# Volume per atom and density of crystals that contain antimony

For this table we took 8 crystals that contain antimony and ran PBE calculations in VASP to get their volume per atom and density. Mean atomic mass was taken straight from the formula rather than from the calculations.

```
crystal,structure,mean atomic mass (u),volume per atom (Å³),density (g/cm³)
K6SbP,Fm-3m,48.42,72.1,1.1
Ge5Sb,P-43m,80.82,34.4,3.9
Sb2As2C,P6_3/mmc,81.08,28.7,4.7
AlIn3Sb2,P4/mmm,102.49,33.2,5.1
SiSbSe,P6/mmm,76.27,23.1,5.5
GaSb,CsCl type,95.74,23.5,6.8
TbSbO4,Cmmm,57.45,12.9,7.4
Ru2Sb,cubic Laves,107.97,17.2,10.4
```

K6SbP stood out with the largest volume per atom of the set, 72.1 Å³, and TbSbO4 with the smallest volume per atom, 12.9 Å³. When we lined up volume per atom against density, the crystals with a larger volume per atom mostly had a lower density, though not in every case. An exception we marked was AlIn3Sb2. Its volume per atom of 33.2 Å³ was larger than the 28.7 Å³ of Sb2As2C, but its density of 5.1 g/cm³ came out higher than the 4.7 g/cm³ of Sb2As2C. Even with more volume per atom, AlIn3Sb2 beat Sb2As2C in density, since its average atomic mass was 102.49 u and that of Sb2As2C was only 81.08 u. PBE usually gives volumes slightly larger than measured, and so densities slightly too low.